## Computed defect formation energy, outward shift of the neighbours and maximum shift of a host atom across point defects in crystals that contain silicon

This table brings together the defect formation energy, outward shift of the neighbours and maximum shift of a host atom of 9 point defects in crystals that contain silicon. The numbers come from calculations with r2SCAN in VASP 6.6.1.

```
crystal,crystal structure,defect,defect formation energy (eV),mean outward shift of neighbours (Å),max. shift of a host atom (Å)
Si4Ge,I-4m2,"Si vacancy (site 2 of 5), cell of 49 atoms",4.046,-0.104,0.11
Si2GeN4,P2_1/m,"N vacancy (site 2 of 4), cell of 27 atoms",4.013,-0.068,0.14
Cr3Si,Pm-3n,"Si vacancy, cell of 31 atoms",4.099,-0.060,0.06
WMoSi4,P2_1/m,"Si vacancy (next to 3 Mo, 5 Si and 2 W), cell of 23 atoms",2.995,-0.015,0.10
SiGe5N8,Pm,"Ge vacancy (site 1 of 5), cell of 27 atoms",9.005,0.004,0.30
TiIrSi2,P2_1/m,"Ti-on-Ir antisite, cell of 32 atoms",0.841,0.089,0.32
Si5GeN8,Pm,"Si vacancy (site 4 of 5), cell of 27 atoms",11.841,0.105,0.25
SrAg2Si2,I4/mmm,"Si vacancy, cell of 24 atoms",1.430,0.127,0.15
SiO2,P2_13,"Si vacancy (site 1 of 2), cell of 23 atoms",16.863,0.160,0.52
```

- The Si vacancy in SiO2 stands out with the largest maximum shift of a host atom in the table (0.52 Å), and the Si vacancy in Cr3Si has the smallest maximum shift of a host atom (0.06 Å).
- As a rule, though not without exceptions, a crystal with a larger maximum shift of a host atom in this table also has a larger outward shift of the neighbours.
- Not every crystal fits, though. The Si vacancy in Si4Ge has a maximum shift of a host atom of 0.11 Å against 0.06 Å for the Si vacancy in Cr3Si, but its outward shift of the neighbours, at -0.104 Å, is smaller than the -0.060 Å of the Si vacancy in Cr3Si.

The defects are neutral, and their energies refer to atoms exchanged with the pure elements.